Here are 7 crystals that contain molybdenum. We calculated their Fermi velocity and density with rev-vdW-DF2, using VASP 6.6.1.

| crystal | structure | mean Fermi velocity (×10⁵ m/s) | density (g/cm³) |
|---|---|---|---|
| MoS2 | CdI2 type | 3.836 | 5.047 |
| MoN | NiAs type | 6.808 | 9.173 |
| Ti2NiMo | P4/mmm | 2.885 | 7.166 |
| MoN | WC type | 6.199 | 9.067 |
| MoTe2 | CdI2 type | 3.290 | 7.634 |
| TiMo | CsCl type | 4.204 | 7.684 |
| Ru3Mo | Pmmm | 4.299 | 11.736 |

The density runs from 5.047 g/cm³ for MoS2 up to 11.736 g/cm³ for Ru3Mo. Now compare the density with the Fermi velocity. A higher density mostly comes with a higher Fermi velocity. The trend isn't perfect. Compare Ti2NiMo with MoS2. Density: 7.166 g/cm³ and 5.047 g/cm³. Fermi velocity: 2.885 ×10⁵ m/s and 3.836 ×10⁵ m/s. So Ti2NiMo has the higher density, but its Fermi velocity is lower.